This brief records the volume per atom and formation energy calculated for 14 crystals that contain selenium. All values came from rVV10 calculations run in VASP.

| crystal | structure | volume per atom (Å³) | formation energy (eV/atom) |
|---|---|---|---|
| GeSnPb6Se8 | Cm | 31.62 | -0.339 |
| GeSb2Te3Se | R3m | 31.35 | -0.133 |
| ZnPbSe2 | P3m1 | 30.84 | -0.457 |
| Sb2TeSe2 | R-3m | 30.23 | -0.185 |
| ThSe2S | Pm | 28.74 | -1.450 |
| Sc2GeTe2Se2 | R3m | 27.33 | -1.061 |
| GeSb2Se4 | R-3m | 26.15 | -0.048 |
| W4Te7Se | P3m1 | 26.10 | -0.013 |
| Mo4Te7Se | P3m1 | 25.99 | -0.212 |
| GeSnSeS | Pmc2_1 | 25.60 | -0.418 |
| Mg2AsPSe6 | R3 | 25.09 | -0.520 |
| TiPtSe4 | P2/m | 22.69 | -0.640 |
| PdSeS | Pca2_1 | 21.35 | -0.298 |
| Ta3VSe2S6 | P3m1 | 20.39 | -1.000 |

No clear relation between the volume per atom and the formation energy appeared in this table.